The following table gives the substitution energy and distance to the site's neighbours of 10 indium-doped crystals that contain tellurium, as calculated in the unnamed code with PBE.

```
crystal      crystal structure                             defect  substitution energy (eV)  mean distance to neighbours (Å)
Cd2Hg2Te3Se                R3m         In-doped, cell of 32 atoms                      -0.2                             2.87
Sc2GeTe4                 I-4m2         In-doped, cell of 35 atoms                      -0.1                             3.07
CdHgTeSe                  P3m1         In-doped, cell of 36 atoms                       0.2                             2.79
ZnHg2Te3                    C2         In-doped, cell of 24 atoms                       0.2                             2.94
CdSnPb4Te6               P-3m1         In-doped, cell of 36 atoms                       0.4                             3.20
Pb6Te2SeS3                P2/m         In-doped, cell of 24 atoms                       0.6                             3.11
Zn2CdTe3                  P3m1         In-doped, cell of 24 atoms                       0.9                             2.94
MgMnTe2                  P-4m2         In-doped, cell of 32 atoms                       1.5                             2.97
ReMoTe2S2                 Imm2         In-doped, cell of 24 atoms                       1.7                             2.68
WMoTe4                       –  In-doped, sheet, cell of 36 atoms                       1.9                             3.07
```

The distance to the site's neighbours ranges from 2.68 Å for In-doped ReMoTe2S2 to 3.20 Å for In-doped CdSnPb4Te6. In this table, the substitution energy and the distance to the site's neighbours show no clear relation to each other. Averaged over the 3 crystals that contain mercury, the distance to the site's neighbours is 2.87 Å, compared with 3.01 Å for the rest. The defects are neutral, and their energies are given for atoms exchanged with the pure elements.